Here we have 10 films that contain silicon, and for each one the table lists the density of states near the Fermi level, work function and surface energy, all calculated with PBEsol in VASP.

| crystal | crystal structure | film | DOS within 0.2 eV of the Fermi level (states/eV per atom) | work function (eV) | surface energy (J/m²) |
|---|---|---|---|---|---|
| Pt2Si(10-10) | P-62m | 5.6 Å | 0.397 | 5.231 | 1.86 |
| NiSi(010) | Pmmn | 8.1 Å | 0.324 | 4.911 | 1.90 |
| WSiGe(100) | C2/m | 4.1 Å | 0.527 | 4.787 | 2.03 |
| TiSiGe(010) | C2/c | 4.2 Å | 0.772 | 4.570 | 1.71 |
| Si3GeC2(100) | I-4m2 | 8.1 Å | 0.190 | 4.562 | 1.35 |
| ZrSi(110) | NiAs type | 9.6 Å | 0.401 | 4.408 | 1.37 |
| TiTaSi2(100) | Immm | 7.1 Å | 0.647 | 4.090 | 2.20 |
| HfTiSi2(100) | Pmn2_1 | 9.2 Å | 0.479 | 3.781 | 2.13 |
| ZrWSi(010) | Ima2 | 9.4 Å | 0.869 | 3.479 | 2.92 |
| ZrRuSi2(010) | Pmc2_1 | 14.1 Å | 0.653 | 3.041 | 2.70 |

If we look down the density of states near the Fermi level column, ZrWSi(010) has the highest density of states near the Fermi level, 0.869 states/eV per atom, while Si3GeC2(100) has the lowest density of states near the Fermi level, 0.190 states/eV per atom. Most of the time, the crystal with the higher surface energy is also the one with the higher density of states near the Fermi level. One exception is HfTiSi2(100) against TiSiGe(010): HfTiSi2(100) has the higher surface energy (2.13 J/m² against 1.71 J/m²), yet its density of states near the Fermi level is lower, 0.479 states/eV per atom against 0.772 states/eV per atom.